None of the numbers below were measured. The mean nearest-neighbour distance and density of these 11 crystals that contain bismuth were calculated with PW91 in VASP. One property here is not a result of the calculations at all: the mean atomic mass follows from the formula alone.

\begin{tabular}{lrrrr}
\hline
crystal & structure & mean atomic mass (u) & mean nearest-neighbour distance (Å) & density (g/cm³) \\
\hline
AlBiO3 & R3m & 56.8 & 1.96 & 8.223 \\
RbBiO3 & cubic perovskite & 68.5 & 2.35 & 6.934 \\
Al3In2Bi5 & R3m & 135.5 & 2.83 & 6.222 \\
GeBi2Te4 & I-4m2 & 143.0 & 3.07 & 6.920 \\
LaPdBiSb & P4/nmm & 144.0 & 3.02 & 8.832 \\
LaAgBiSb & P4/nmm & 144.4 & 3.09 & 8.584 \\
NbBi & I4\_1md & 150.9 & 2.90 & 10.648 \\
WBiAs & Pmn2\_1 & 155.9 & 2.62 & 11.260 \\
Cu2AuBi3 & P-3m1 & 158.5 & 2.76 & 11.209 \\
WBiSb & Pmn2\_1 & 171.5 & 2.74 & 11.072 \\
TaNbBi2 & Pc & 173.0 & 2.89 & 12.232 \\
\hline
\end{tabular}

No crystal in the table exceeds the mean nearest-neighbour distance of LaAgBiSb, at 3.09 Å, and none falls below that of AlBiO3, at 1.96 Å. Sorting the crystals by mean atomic mass does not bring any clear order to their mean nearest-neighbour distances.